For 6 crystals of space group C2/m that contain sulfur, band gap and volume per atom were calculated with r2SCAN in VASP 6.6.1. The table sums up what came out.

```
crystal    band gap (eV)  volume per atom (Å³)
Pb4TeSeS2           0.80                29.265
Pb4SeS3             0.70                27.332
Ge4TeSeS2           0.20                21.941
Ti5S8               0.00                18.139
Ti5TlS8             0.00                18.804
Sn4TeSeS2           0.00                27.029
```

Sorting by band gap mostly sorts by volume per atom as well: crystals with a larger band gap generally show a larger volume per atom. The trend breaks for Ge4TeSeS2 and Sn4TeSeS2. With 0.20 eV against 0.00 eV, the band gap of Ge4TeSeS2 is larger, while its volume per atom of 21.941 Å³ is smaller than the 27.029 Å³ of Sn4TeSeS2. Pb4TeSeS2 comes out on top for volume per atom with 29.265 Å³, while Ti5S8 sits at the bottom with 18.139 Å³. For Ge4TeSeS2 21.941 Å³, Sn4TeSeS2 27.029 Å³, Pb4TeSeS2 29.265 Å³, with one element stepping down the periodic table, the volume per atom goes up at every step.